Calculated values: degree of spin polarisation near the Fermi level, density of states near the Fermi level and maximum atomic spin moment of crystals that contain cobalt

The table lists the calculated degree of spin polarisation near the Fermi level, density of states near the Fermi level and maximum atomic spin moment of 13 crystals that contain cobalt, obtained with LDA in SIESTA. The structures had been relaxed with PBEsol before these calculations. Unlike the other columns, the mean atomic mass follows directly from the formula.

| crystal | structure | degree of spin polarisation (%) | DOS within 0.2 eV of the Fermi level (states/eV per atom) | max. spin moment of an atom (μB) | mean atomic mass (u) |
|---|---|---|---|---|---|
| Fe3Co2Pt3 | P-4m2 | 38.9 | 0.989 | 2.72 | 108.8 |
| Co2Ir | P-3m1 | 14.9 | 1.004 | 1.58 | 103.4 |
| In2Co3Te2 | R-3m | 37.0 | 1.086 | 0.43 | 94.5 |
| CoAg | R-3m | 75.0 | 1.246 | 1.63 | 83.4 |
| Co3Ru4 | R-3m | 4.1 | 1.440 | 0.35 | 83.0 |
| Co5Ir | Cmmm | 9.5 | 1.631 | 1.32 | 81.1 |
| MnCoGe2 | C2/m | 29.1 | 0.716 | 0.70 | 64.8 |
| Fe2CoNi4Pd | Pmmm | 57.9 | 0.741 | 2.85 | 64.0 |
| Fe5Co4Pd | P4/mmm | 64.7 | 0.810 | 2.79 | 62.1 |
| Ba2CoWO6 | Fm-3m | 99.7 | 0.459 | 2.53 | 61.3 |
| FeCo | I4_1/amd | 9.9 | 1.565 | 2.32 | 57.4 |
| Co5Si3Ge2 | C2/m | 4.6 | 0.716 | 0.41 | 52.4 |
| Sr2MnCoO6 | P4/mmm | 11.1 | 0.645 | 2.19 | 38.5 |

In the table, the highest degree of spin polarisation near the Fermi level belongs to Ba2CoWO6 (99.7 %) and the lowest degree of spin polarisation near the Fermi level to Co3Ru4 (4.1 %). Where the degree of spin polarisation near the Fermi level is higher, the maximum atomic spin moment is mostly larger as well. One exception is In2Co3Te2, whose degree of spin polarisation near the Fermi level (37.0 %) is higher than that of FeCo (9.9 %) while its maximum atomic spin moment (0.43 μB) is smaller than that of FeCo (2.32 μB). The calculations leave open whether all of these crystals can be made, and some of them exist only on paper.